Distance to the site's neighbours and change in volume per atom computed for point defects in crystals that contain tungsten

The table below lists the distance to the site's neighbours and change in volume per atom of 12 point defects in crystals that contain tungsten, all calculated with LAK in VASP.

```
crystal,crystal structure,defect,mean distance to neighbours (Å),change in volume (%)
Al10WMo,P312,"Pb-doped, cell of 36 atoms",2.8890,2.294
Re3W4,I4mm,25% Ta,2.8155,1.748
W,bcc,12.5% La,2.8254,7.502
WN,WC type,25% Sb,2.3944,10.869
W7Mo,P-4m2,7.14% Zr,2.9959,1.999
NbWSiC,Pmm2,"As-doped, cell of 32 atoms",2.8630,0.354
ZrWN2,P-6m2,"As-doped, cell of 32 atoms",2.5000,4.810
TaW2,P-3m1,"Re-doped, cell of 27 atoms",2.7790,-0.601
SrWO4,I4_1/a,"Mo-doped, cell of 24 atoms",1.7829,-0.165
WMoO6,P4/n,"N-doped, cell of 32 atoms",1.7539,0.631
PdIr2W,P-6m2,"Pt-doped, +0.75% biaxial strain in the (0001) plane, cell of 36 atoms",2.8437,-0.015
WSiGe,Cm,11.1% Bi,2.8025,3.242
```

The distance to the site's neighbours ranges from 1.7539 Å for N-doped WMoO6 up to 2.9959 Å for W7Mo with 7.14% Zr. Knowing the change in volume per atom of a crystal here tells you little about its distance to the site's neighbours.